Each row gives mean nearest-neighbour distance and birefringence for one of 10 crystals of four elements. The numbers were calculated with PBEsol, using Quantum ESPRESSO 7.5.

| crystal | mean nearest-neighbour distance (Å) | birefringence, extraordinary less ordinary index |
|---|---|---|
| RbKPtCl6 (F-43m) | 2.5729 | 0.000 |
| RbKCd2F6 (Fm-3m) | 2.3851 | 0.000 |
| Ba2BrClF2 (P4mm) | 2.8532 | −0.019 |
| CsTiTlF6 (P3m1) | 2.1074 | −0.086 |
| CaLi4Se2I2 (P4/mmm) | 2.6355 | 0.046 |
| BaSrTi2O6 (Fm-3m) | 2.1286 | 0.000 |
| Na3CaBiSe4 (P-43m) | 2.8305 | 0.000 |
| Cs2InAgF6 (Fm-3m) | 2.3384 | 0.000 |
| Mg2SiGeN4 (I-4) | 1.8551 | 0.081 |
| BaTi2PbO6 (R3m) | 2.0260 | −0.138 |

The highest birefringence in the table belongs to Mg2SiGeN4, at 0.081. The lowest belongs to BaTi2PbO6, at -0.138. We see no clear pattern between birefringence and mean nearest-neighbour distance in this set. The mean birefringence is -0.075 for the 3 crystals that contain titanium. It is 0.015 for all other entries.